For 10 crystals that contain antimony I calculated the band gaps with HSE06 in VASP 6.6.1. The results are in the table that follows. The geometries come from an earlier relaxation with PBE+D3(BJ). Mean atomic masses are taken from the formulas, not from the calculations.

```
crystal             mean atomic mass (u)  band gap (eV)
Bi4Sb4TeSe11 (Pm)                  116.0            0.3
Sb4Se3S3 (Cm)                       82.0            0.3
BiSbTe2Se (Pm)                     133.0            0.4
Sb4TeSe3S2 (Pm)                     91.6            0.4
InBi2SbSe6 (R3m)                   112.8            0.6
ScBiSb2Te6 (Pm)                    126.3            0.8
Be2SbI (P3m1)                       66.7            1.0
Cu2BiSbO4 (P2_1/m)                  65.2            1.3
Sb2SeSI2 (Pmc2_1)                  101.4            1.9
BiSb3I12 (R3)                      131.1            2.6
```

Within this table, the mean atomic mass does not follow the band gap in either direction. Taking only the 3 crystals that contain iodine, I get a mean band gap of 1.8 eV, compared with 0.6 eV for all other entries.